Calculations with PBE in VASP supplied the volume per atom and elastic constant C44 shown below for 12 crystals of two elements. Calculations with PBE generally overestimate volumes by a small margin, so the densities are slightly underestimated.

| crystal | structure | volume per atom (Å³) | C44 (GPa) |
|---|---|---|---|
| Sn3As4 | P-43m | 28.86 | 25.59 |
| GeTe | R3m | 28.15 | 25.80 |
| Mg7Ti | Fm-3m | 21.90 | 39.69 |
| Mg7Ta | Fm-3m | 21.07 | 48.16 |
| GaAs | P4/mmm | 20.30 | 4.08 |
| HgO | zinc blende | 18.70 | 7.53 |
| Li3Ga | Fm-3m | 16.00 | 31.00 |
| GaIr | CsCl type | 14.30 | 60.96 |
| ZrO2 | P4_2/mnm | 13.09 | 92.45 |
| MoC | rock salt | 10.43 | 119.20 |
| GeO2 | rutile | 9.75 | 130.15 |
| SiC | rock salt | 8.36 | 298.04 |

There is a general tendency for the volume per atom to be smaller in crystals with a higher elastic constant C44. One exception is GeTe: its elastic constant C44 of 25.80 GPa is higher than the 4.08 GPa of GaAs, but its volume per atom, 28.15 Å³, is larger than that of GaAs, 20.30 Å³.